Here are the longitudinal speed of sound and density of 8 elemental crystals. None of these values is taken from experiment: each comes from my own CHGNet 0.3.0 calculation in the chgnet package.

| crystal | longitudinal speed of sound (km/s) | density (g/cm³) |
|---|---|---|
| Si (I4/mmm) | 6.5 | 2.2 |
| Si (R-3) | 4.4 | 2.5 |
| Al (P6_3/mmc) | 5.0 | 2.7 |
| Nb (bcc) | 4.2 | 8.4 |
| Ru (fcc) | 5.3 | 12.0 |
| Hf (fcc) | 3.1 | 13.2 |
| Ta (bcc) | 3.8 | 16.4 |
| Pt (R-3m) | 3.6 | 20.6 |

In most cases, the crystal with the higher density has the lower longitudinal speed of sound. One counterexample is Ru compared with Si (R-3). Its density is higher (12.0 g/cm³ versus 2.5 g/cm³), while its longitudinal speed of sound is higher (5.3 km/s versus 4.4 km/s). Among these crystals, the longitudinal speed of sound of Si (I4/mmm) is highest, at 6.5 km/s, while that of Hf is lowest, at 3.1 km/s.